Calculated densities of states near the Fermi level for crystals that contain nickel

Listed are 11 crystals that contain nickel with their densities of states near the Fermi level, as calculated with LDA in SIESTA. All structures had been relaxed with PBEsol before these calculations. Unlike the other columns, the mean atomic mass comes from the formula alone.

```json
[
  {"crystal": "MnFe2Ni2Pt3", "structure": "Cmmm", "DOS within 0.2 eV of the Fermi level (states/eV per atom)": 1.00, "mean atomic mass (u)": 108.7},
  {"crystal": "Fe2Ni", "structure": "Cmme", "DOS within 0.2 eV of the Fermi level (states/eV per atom)": 1.10, "mean atomic mass (u)": 56.8},
  {"crystal": "NiPtSi3", "structure": "P3m1", "DOS within 0.2 eV of the Fermi level (states/eV per atom)": 0.45, "mean atomic mass (u)": 67.6},
  {"crystal": "Fe2Ni2Ir", "structure": "R-3m", "DOS within 0.2 eV of the Fermi level (states/eV per atom)": 1.16, "mean atomic mass (u)": 84.3},
  {"crystal": "NiAgRu2", "structure": "R-3m", "DOS within 0.2 eV of the Fermi level (states/eV per atom)": 1.33, "mean atomic mass (u)": 92.2},
  {"crystal": "ScNi2", "structure": "cubic Laves", "DOS within 0.2 eV of the Fermi level (states/eV per atom)": 0.70, "mean atomic mass (u)": 54.1},
  {"crystal": "NiPdSn2", "structure": "P-3m1", "DOS within 0.2 eV of the Fermi level (states/eV per atom)": 0.49, "mean atomic mass (u)": 100.6},
  {"crystal": "Zr2CoNiSi4", "structure": "Pm", "DOS within 0.2 eV of the Fermi level (states/eV per atom)": 0.35, "mean atomic mass (u)": 51.6},
  {"crystal": "MnAl5Co2NiPt", "structure": "Pm", "DOS within 0.2 eV of the Fermi level (states/eV per atom)": 0.52, "mean atomic mass (u)": 56.1},
  {"crystal": "Ni2RuSi6", "structure": "P-3m1", "DOS within 0.2 eV of the Fermi level (states/eV per atom)": 0.26, "mean atomic mass (u)": 43.0},
  {"crystal": "AlNiCu", "structure": "I4mm", "DOS within 0.2 eV of the Fermi level (states/eV per atom)": 0.44, "mean atomic mass (u)": 49.7}
]
```

The highest density of states near the Fermi level is found for NiAgRu2 and the lowest density of states near the Fermi level for Ni2RuSi6, at 1.33 states/eV per atom and 0.26 states/eV per atom. The mean atomic mass and the density of states near the Fermi level largely follow each other: a higher mean atomic mass usually comes with a higher density of states near the Fermi level. NiPdSn2 departs from this. Its mean atomic mass is higher than that of Fe2Ni (100.6 u against 56.8 u), yet its density of states near the Fermi level is lower (0.49 states/eV per atom against 1.10 states/eV per atom). The 3 crystals that contain iron have a mean density of states near the Fermi level of 1.09 states/eV per atom, the others one of 0.57 states/eV per atom. For Fe2Ni and MnAl5Co2NiPt, the mean atomic mass is nearly equal (56.8 u, 56.1 u), whereas the density of states near the Fermi level is clearly not (1.10 states/eV per atom, 0.52 states/eV per atom). Not all of these crystals are necessarily possible to make. Calculations like these do not decide this, and some exist only on paper.